## Selected crystals of space group Pmm2 that contain silicon and their calculated Fermi velocity, density of states near the Fermi level and formation energy

For 6 crystals of space group Pmm2 that contain silicon, the Fermi velocity, density of states near the Fermi level and formation energy given here were obtained from calculations with PBEsol, performed in SIESTA 5.4.2.

```
crystal  mean Fermi velocity (×10⁵ m/s)  DOS within 0.2 eV of the Fermi level (states/eV per atom)  formation energy (eV/atom)
TiTaSi2                             5.0                                                        0.5                     -0.4712
TiMoSi2                             5.2                                                        0.5                     -0.4697
ZrMoSi2                             5.4                                                        0.5                     -0.4179
HfMoSi2                             5.6                                                        0.4                     -0.4079
Ti2SiC                              2.4                                                        0.6                     -0.3908
Ni2SiGe                             5.9                                                        0.3                     -0.3595
```

Of all the entries, Ni2SiGe shows the highest Fermi velocity (5.9 ×10⁵ m/s), while Ti2SiC shows the lowest Fermi velocity (2.4 ×10⁵ m/s). The table shows a tendency for the density of states near the Fermi level to decrease as the Fermi velocity increases, such that crystals with a higher Fermi velocity mostly have a lower density of states near the Fermi level. A comparison of averages gives a mean Fermi velocity of 4.2 ×10⁵ m/s for the 3 crystals that contain titanium, against 5.6 ×10⁵ m/s for all other entries.